This data set contains 11 films that contain nitrogen. For each, GPAW with revPBE provides the calculated electron affinity, band gap and ionisation energy. We take the crystal structures from relaxations carried out with PBEsol.

| crystal | crystal structure | film | electron affinity (eV) | band gap (eV) | ionisation energy (eV) |
|---|---|---|---|---|---|
| Si2GeN4(010) | P2_1/m | 7.4 Å | 4.6 | 1.1 | 5.70 |
| SiGeN2O(001) | P2_1 | 4.8 Å | 3.6 | 2.6 | 6.23 |
| Al3In2N5(001) | – | 10 Å, In at the surface | 1.6 | 0.3 | 1.88 |
| Sc2Al3N5(001) | – | 10 Å, Sc at the surface | 1.8 | 0.5 | 2.28 |
| Sc2GaN3(010) | Immm | 8.9 Å | 3.0 | 0.9 | 3.91 |
| Sc3In2N5(001) | – | 11 Å, In at the surface | 3.6 | 0.2 | 3.83 |
| AlN(11-20) | wurtzite | 7.8 Å | 2.7 | 2.8 | 5.54 |
| Sc3Al2N5(001) | – | 11 Å, Al at the surface | 4.9 | 0.3 | 5.23 |
| Ge3N4(0001) | P6_3/m | 7.7 Å | 4.9 | 0.9 | 5.81 |
| BN(11-20) | wurtzite | 5.1 Å | 2.5 | 4.0 | 6.45 |
| ScInN2(110) | P4/mmm | 9.1 Å | 3.6 | 0.1 | 3.72 |

Crystals with a larger band gap mostly have a higher ionisation energy as well. Al3In2N5(001) breaks the pattern relative to ScInN2(110). Its band gap is larger (0.3 eV against 0.1 eV), while its ionisation energy is lower (1.88 eV against 3.72 eV).